## Calculated density of states near the Fermi level, maximum shift of a host atom and defect formation energy of niobium vacancies

Calculations with r2SCAN in the unnamed plane-wave code give the density of states near the Fermi level, maximum shift of a host atom and defect formation energy of the 7 niobium vacancies collected in the table.

| crystal | crystal structure | defect | DOS within 0.4 eV of the Fermi level (states/eV per atom) | max. shift of a host atom (Å) | defect formation energy (eV) |
|---|---|---|---|---|---|
| Zr2NbMoN4 | Pmm2 | Nb vacancy, cell of 31 atoms | 0.3 | 0.16 | 0.919 |
| Nb15In | Pm-3m | Nb vacancy (site 2 of 4), cell of 31 atoms | 1.0 | 0.13 | 2.581 |
| Nb10Si6C | P-31m | Nb vacancy (site 2 of 3), cell of 33 atoms | 0.4 | 0.12 | 1.866 |
| HfTa2Nb2C5 | R3m | Nb vacancy (site 2 of 2), cell of 29 atoms | 0.3 | 0.11 | 4.648 |
| Ta3Nb2C5 | R-3m | Nb vacancy, cell of 39 atoms | 0.3 | 0.09 | 4.213 |
| Nb2CrWN2 | P4mm | Nb vacancy (site 2 of 2), cell of 23 atoms | 0.4 | 0.09 | 3.473 |
| NbCuPd6 | P4/mmm | Nb vacancy, cell of 31 atoms | 0.9 | 0.03 | 3.483 |

Looking down the column for maximum shift of a host atom, we find the largest value for the Nb vacancy in Zr2NbMoN4 (0.16 Å) and the smallest for the Nb vacancy in NbCuPd6 (0.03 Å). By and large, the defect formation energy falls as the maximum shift of a host atom rises in this table, so that a larger maximum shift of a host atom usually means a lower defect formation energy. Not every pair fits, however. For the Nb vacancy in HfTa2Nb2C5 and the Nb vacancy in NbCuPd6 the maximum shift of a host atom is 0.11 Å and 0.03 Å, and the defect formation energy is 4.648 eV and 3.483 eV, so the larger maximum shift of a host atom here goes with the higher defect formation energy. All defects considered here are neutral. Their energies are given for atoms exchanged with the pure elements.